## Crystals of space group I-42d: band gap and volume per atom

For 11 crystals of space group I-42d, band gap and volume per atom were calculated with rev-vdW-DF2 using CP2K 2026.2 and are tabulated below. The mean atomic mass requires no calculation, only the formula.

```
crystal,mean atomic mass (u),band gap (eV),volume per atom (Å³)
InBN2,38,1.7,9.845
ZnSnAs2,83,0.0,26.474
ScInN2,47,1.8,15.275
ZnSnSb2,107,0.0,33.133
ZnSnP2,62,0.6,23.429
AlCuS2,39,1.5,18.635
CdGeP2,62,0.5,23.240
MgSiP2,29,1.4,20.999
GeSnP2,63,0.0,23.537
SiTe2,94,0.7,33.430
CuBS2,35,1.7,14.192
```

Crystals with a larger band gap mostly have a smaller volume per atom. SiTe2 is an exception: its band gap is larger than that of GeSnP2 (0.7 eV against 0.0 eV), yet its volume per atom is larger (33.430 Å³ against 23.537 Å³). The 4 crystals that contain tin have a mean band gap of 0.1 eV, the others one of 1.3 eV.